I calculated the formation energy, density and volume per atom of 10 crystals of space group Pm that contain silicon with LDA. The program used was VASP 6.6.1. The results are collected in the table.

```json
[
  {"crystal": "PdPt3Si2Ge2", "formation energy (eV/atom)": -0.61, "density (g/cm³)": 12.1, "volume per atom (Å³)": 15.27},
  {"crystal": "Zr6HfTaSi8", "formation energy (eV/atom)": -0.94, "density (g/cm³)": 7.1, "volume per atom (Å³)": 16.63},
  {"crystal": "SiGeSn2", "formation energy (eV/atom)": 0.11, "density (g/cm³)": 5.2, "volume per atom (Å³)": 27.25},
  {"crystal": "Ni3PtSi3Ge", "formation energy (eV/atom)": -0.58, "density (g/cm³)": 8.6, "volume per atom (Å³)": 12.74},
  {"crystal": "Mn4CoIr3Si4", "formation energy (eV/atom)": -0.40, "density (g/cm³)": 10.6, "volume per atom (Å³)": 12.58},
  {"crystal": "Zr3HfSi4", "formation energy (eV/atom)": -0.99, "density (g/cm³)": 6.9, "volume per atom (Å³)": 16.88},
  {"crystal": "Si5SnAs8", "formation energy (eV/atom)": 0.15, "density (g/cm³)": 4.4, "volume per atom (Å³)": 22.97},
  {"crystal": "Zr2HfWSi4", "formation energy (eV/atom)": -0.70, "density (g/cm³)": 8.6, "volume per atom (Å³)": 15.94},
  {"crystal": "TiNi2PdSi4", "formation energy (eV/atom)": -0.48, "density (g/cm³)": 6.1, "volume per atom (Å³)": 13.13},
  {"crystal": "Zr2HfMoSi4", "formation energy (eV/atom)": -0.77, "density (g/cm³)": 7.4, "volume per atom (Å³)": 15.98}
]
```

The volume per atom and the density seem to move in opposite directions. There may be exceptions to this. One exception can be seen when Zr2HfMoSi4 is compared with TiNi2PdSi4. Zr2HfMoSi4 has the larger volume per atom, 15.98 Å³ against 13.13 Å³. But its density is higher, 7.4 g/cm³ against 6.1 g/cm³. Zr2HfMoSi4 has the larger volume per atom, but it is still denser than TiNi2PdSi4. The reason is that its atoms are heavier on average. The mean atomic mass is 71.15 u for Zr2HfMoSi4 and 48.00 u for TiNi2PdSi4. Density is mean atomic mass divided by volume per atom, so the heavier atoms decide it. The table spans values of the volume per atom from 12.58 Å³ to 27.25 Å³. The top value is found for SiGeSn2. The bottom value is found for Mn4CoIr3Si4.